# Elastic constant C44, shear modulus, elastic constant C33 and density computed for crystals of space group R-3m that contain carbon

The table lists the elastic constant C44, shear modulus, elastic constant C33 and density of 15 crystals of space group R-3m that contain carbon. All values were calculated with PET-OMat-S in UPET.

<table>
<tr><th>crystal</th><th>C44 (GPa)</th><th>shear modulus (GPa)</th><th>C33 (GPa)</th><th>density (g/cm³)</th></tr>
<tr><td>Ta5W2C7</td><td>189.0</td><td>167.6</td><td>513.61</td><td>14.60</td></tr>
<tr><td>ZrTa6C7</td><td>215.2</td><td>181.8</td><td>488.23</td><td>13.07</td></tr>
<tr><td>Hf5Al2C3</td><td>100.5</td><td>106.7</td><td>283.77</td><td>10.24</td></tr>
<tr><td>Ta3Al4C6</td><td>137.8</td><td>134.9</td><td>401.62</td><td>8.13</td></tr>
<tr><td>Hf2V4C5</td><td>121.6</td><td>91.4</td><td>318.39</td><td>8.09</td></tr>
<tr><td>Nb5C2N3</td><td>162.8</td><td>123.7</td><td>401.52</td><td>7.84</td></tr>
<tr><td>SnC</td><td>37.0</td><td>60.2</td><td>238.25</td><td>6.38</td></tr>
<tr><td>GeC</td><td>104.5</td><td>134.2</td><td>371.65</td><td>5.59</td></tr>
<tr><td>TiCrC2</td><td>184.3</td><td>164.8</td><td>437.97</td><td>5.53</td></tr>
<tr><td>Nb3Al4C6</td><td>132.9</td><td>127.5</td><td>376.13</td><td>5.11</td></tr>
<tr><td>Cr3Al4C6</td><td>116.3</td><td>97.3</td><td>288.94</td><td>4.21</td></tr>
<tr><td>Sc2CN</td><td>105.3</td><td>78.9</td><td>344.13</td><td>3.94</td></tr>
<tr><td>MgZn3C4N8</td><td>10.8</td><td>30.3</td><td>356.85</td><td>3.57</td></tr>
<tr><td>Sc4C3</td><td>53.8</td><td>40.4</td><td>174.41</td><td>3.18</td></tr>
<tr><td>CaCN2</td><td>10.8</td><td>22.6</td><td>191.27</td><td>2.23</td></tr>
</table>

Across the table, the density is highest for Ta5W2C7 and lowest for CaCN2. The two values are 14.60 g/cm³ and 2.23 g/cm³. Crystals with a higher density tend to have a higher shear modulus. A counterexample is found in Hf5Al2C3 and TiCrC2. With 10.24 g/cm³ against 5.53 g/cm³, Hf5Al2C3 has the higher density. With 106.7 GPa against 164.8 GPa, its shear modulus is still lower than that of TiCrC2. Crystals that contain tantalum number 3 in this table. Their mean density is 11.93 g/cm³, compared with 5.49 g/cm³ for the others.